### Calculated distance to the site's neighbours and change in volume per atom for point defects in crystals that contain selenium

Listed here are 13 point defects in crystals that contain selenium together with their distance to the site's neighbours and change in volume per atom, each obtained from a rev-vdW-DF2 calculation in Quantum ESPRESSO 7.5.

| crystal | crystal structure | defect | mean distance to neighbours (Å) | change in volume (%) |
|---|---|---|---|---|
| NbMoSe4 | P-6m2 | 25% Cl | 2.5314 | -2.5 |
| Mo2Te3Se | P2_1/m | 16.7% As | 2.5333 | -5.4 |
| WMoTe2Se2 | P3m1 | 12.5% As | 2.5506 | -1.0 |
| TaWSe4 | P-6m2 | 2.78% As, +0.5% biaxial strain in the (0001) plane | 2.5606 | -0.8 |
| PdPtSe4 | P2_1/c | Au-doped, cell of 24 atoms | 2.5938 | 0.7 |
| ZrHfSe4 | P-3m1 | Mo-doped, +1.5% biaxial strain in the (0001) plane, cell of 24 atoms | 2.6154 | -0.8 |
| ZrSe2 | CdI2 type | Cu-doped, cell of 27 atoms | 2.6181 | -1.7 |
| Zr2Se3S | P3m1 | As-doped, cell of 24 atoms | 2.6785 | -1.4 |
| SnSeS | P3m1 | 25% As | 2.7289 | -4.6 |
| InGe2BiSe5 | P3m1 | 25% Sb | 2.8019 | 1.0 |
| NbPt2Se6 | P-3m1 | 25% Bi | 2.8514 | 3.6 |
| Ge4Se3S | Pm | 16.7% Bi | 2.8954 | 4.7 |
| PbSe | Cmcm | Bi-doped, cell of 24 atoms | 3.2224 | 1.7 |

Crystals with a larger change in volume per atom tend to have a larger distance to the site's neighbours as well, though the trend is not strict. Not every pair follows it, however. For TaWSe4 with 2.78% As the change in volume per atom is -0.8 % and for SnSeS with 25% As it is -4.6 %, so TaWSe4 with 2.78% As has the larger change in volume per atom, but its distance to the site's neighbours of 2.5606 Å is smaller than the 2.7289 Å found for SnSeS with 25% As. The largest change in volume per atom in the set belongs to Ge4Se3S with 16.7% Bi (4.7 %), and the smallest belongs to Mo2Te3Se with 16.7% As (-5.4 %). A mean change in volume per atom of -3.0 % is found for the 3 crystals that contain molybdenum, compared with 0.2 % for all other entries.